The table below covers 15 crystals that contain nickel. Its columns give the formation energy, mean nearest-neighbour distance and density. None of these values was measured. They come from MACE-MPA-0 calculations in MACE. The mean atomic mass is listed for comparison. It is worked out from the formula alone.

| crystal | structure | formation energy (eV/atom) | mean atomic mass (u) | mean nearest-neighbour distance (Å) | density (g/cm³) |
|---|---|---|---|---|---|
| AlNiCu | Cm | -0.280 | 50 | 2.47 | 6.73 |
| ZnNi2Cu | Heusler | -0.098 | 62 | 2.48 | 8.68 |
| NiCu3 | Cmmm | 0.009 | 62 | 2.54 | 8.85 |
| NiCu5 | P-3m1 | 0.004 | 63 | 2.54 | 8.82 |
| Mn3Co2NiGe6 | Cmmm | -0.190 | 65 | 2.45 | 7.47 |
| Ga4Ni3 | C2/m | -0.292 | 65 | 2.44 | 7.17 |
| FeCo2Ni2Ru | Pc | 0.092 | 65 | 2.50 | 9.30 |
| Al2Ni2Cu3Ag3 | Pm | 0.085 | 69 | 2.58 | 7.98 |
| Ni6Sn2P | P-62m | -0.265 | 69 | 2.34 | 8.57 |
| Ni3Se4 | C2/m | -0.280 | 70 | 2.43 | 6.88 |
| FeNi6Pt | Fm-3m | -0.062 | 75 | 2.55 | 10.63 |
| Ni7Cu4PdSn4 | Pmmm | -0.129 | 78 | 2.63 | 9.47 |
| NiPt3Si4 | P2_1/m | -0.636 | 95 | 2.38 | 10.86 |
| FeNi3Ir3Ge | P4mm | -0.072 | 110 | 2.56 | 14.10 |
| NiCuIr2 | I4/mmm | 0.152 | 127 | 2.62 | 16.17 |

Crystals with a larger mean nearest-neighbour distance tend to have a higher formation energy as well. Ni7Cu4PdSn4 and FeCo2Ni2Ru break the pattern. Ni7Cu4PdSn4 has the larger mean nearest-neighbour distance, at 2.63 Å against 2.50 Å. Its formation energy, -0.129 eV/atom, is lower than the 0.092 eV/atom of FeCo2Ni2Ru. The mean nearest-neighbour distance spans a range from 2.34 Å for Ni6Sn2P to 2.63 Å for Ni7Cu4PdSn4.